Calculated density of states near the Fermi level, net spin moment per atom and work function are given for 12 films that contain nickel. The calculations were done with r2SCAN+rVV10 in VASP 6.6.1. Before these calculations, the structures had been relaxed with PBEsol.

```
crystal,crystal structure,film,DOS within 0.2 eV of the Fermi level (states/eV per atom),net moment per atom (μB),work function (eV)
Fe3NiPt(001),–,"13 Å, Pt at the surface",0.6,1.96,5.0
VNi2RuSi4(110),–,"8 Å, V at the surface",0.4,0.23,4.5
MnFeNi(110),I4mm,5.2 Å,0.6,2.54,4.4
MnNi2Sn(110),Heusler,4.2 Å,0.7,1.27,4.5
CoNi(11-20),R-3m,7.3 Å,1.0,1.32,4.4
Fe3Ni2(001),–,"13 Å, Ni at the surface",0.7,1.96,4.4
FeNi(11-20),WC type,7.4 Å,0.7,1.84,4.2
Fe3NiPd(001),–,"13 Å, Pd at the surface",0.6,1.91,4.5
MnFeCoNi(110),Pmm2,4.0 Å,0.7,2.35,4.5
MnNi2Sb(110),Heusler,8.4 Å,0.6,1.13,4.4
Fe3CoNi(001),–,"13 Å, Co at the surface",0.7,2.15,4.2
TiNi2W(110),P4/mmm,3.7 Å,1.1,0.00,4.2
```

A clear link between density of states near the Fermi level and net spin moment per atom is not seen here. Of all entries, the net spin moment per atom of MnFeNi(110) is largest (2.54 μB). That of TiNi2W(110) is smallest (0.00 μB). The crystals that contain iron number 7. A mean net spin moment per atom of 2.10 μB is found for them, against 0.79 μB for the rest.